### Calculated values of electron affinity and ionisation energy for films with (110) faces

The table lists the electron affinity and ionisation energy of 8 films with (110) faces, calculated with vdW-DF2 in SIESTA. All structures were taken from prior relaxations with PBEsol.

```
crystal,crystal structure,film,electron affinity (eV),ionisation energy (eV)
GaInP2(110),I-42d,4.0 Å,3.8,5.625
ScInN2(110),–,"9 Å, Sc at the surface",4.0,3.973
GaAgSe2(110),I-42d,4.2 Å,4.0,6.187
InP(110),zinc blende,12.5 Å,4.2,5.375
PbTe(110),rock salt,11.5 Å,4.4,4.620
ScAlIn2N4(110),–,"9 Å, Al at the surface",4.4,4.481
Sn(110),Ia-3,"8.4 Å, H-capped",4.7,4.728
In2Ge2O7(110),C2/m,15.7 Å,6.1,7.548
```

Sorting by the ionisation energy did not bring the electron affinity into any clear order here. Across the table, the ionisation energy ranged from 3.973 eV for ScInN2(110) to 7.548 eV for In2Ge2O7(110).